Here you'll find 7 point defects in crystals that contain selenium. For each, the maximum shift of a host atom, defect formation energy, outward shift of the neighbours and gap between filled and empty levels were calculated with LDA in CP2K.

```
crystal     crystal structure                                                                             defect  max. shift of a host atom (Å)  defect formation energy (eV)  mean outward shift of neighbours (Å)  gap between filled and empty levels (eV)
In2Cu2SeS3                 C2                                          S vacancy (site 1 of 2), cell of 31 atoms                          0.596                           2.3                                 0.064                                      0.32
Pb2SeS                   R-3m                                                 Se-on-S antisite, cell of 28 atoms                          0.055                           0.2                                 0.054                                      0.02
Mo2TeSe3                 P3m1                                  Te-on-Se antisite (site 3 of 3), cell of 24 atoms                          0.054                           0.8                                 0.051                                      0.44
Bi3TeSe2                 P3m1                                  Se-on-Bi antisite (site 6 of 6), cell of 36 atoms                          0.094                           1.8                                -0.030                                      0.00
TiSnSeS3                 P3m1                                                 S-on-Sn antisite, cell of 24 atoms                          0.107                           1.5                                -0.088                                      0.04
Zn2SeS                  P-4m2                                                 S-on-Se antisite, cell of 32 atoms                          0.089                          -0.5                                -0.089                                      1.54
Cd4Te3Se                  R3m  Cd vacancy (site 2 of 2), −3% biaxial strain in the (111) plane, cell of 31 atoms                          0.466                           1.7                                -0.387                                      0.00
```

At 2.3 eV, the defect formation energy of the S vacancy in In2Cu2SeS3 is the highest defect formation energy here. The lowest defect formation energy is that of the S-on-Se antisite in Zn2SeS, at -0.5 eV. On the whole, a larger maximum shift of a host atom goes along with a higher defect formation energy in this table. The S-on-Se antisite in Zn2SeS and the Te-on-Se antisite in Mo2TeSe3 go against the trend. With 0.089 Å against 0.054 Å, the S-on-Se antisite in Zn2SeS has the larger maximum shift of a host atom, yet its defect formation energy of -0.5 eV is lower than the 0.8 eV of the Te-on-Se antisite in Mo2TeSe3.

These are neutral defects, with energies given for exchange of atoms with the pure elements.